**Computed formation energy and minimum optical phonon frequency for crystals that contain aluminium**

The table below lists the formation energy and minimum optical phonon frequency of 9 crystals that contain aluminium, all of which were calculated with r2SCAN in VASP.

| crystal | structure | formation energy (eV/atom) | min. optical phonon at Γ (cm⁻¹) |
|---|---|---|---|
| LuYAl2O6 | P-3m1 | −3.636 | 107.7 |
| Al2PN | R3m | −0.831 | 160.3 |
| Al3InP4 | I-42m | −0.650 | 113.2 |
| AlGa2As3 | I-4m2 | −0.514 | 74.2 |
| TiAl6W | P4/mmm | −0.325 | 137.6 |
| AlGaIn2Sb4 | Amm2 | −0.223 | 35.2 |
| Al2Co | antifluorite | −0.218 | 280.7 |
| Al2Cu | antifluorite | −0.206 | 268.7 |
| TiAlAg2 | P4/mmm | −0.037 | 89.2 |

No evident connection between the minimum optical phonon frequency and the formation energy can be read from the table.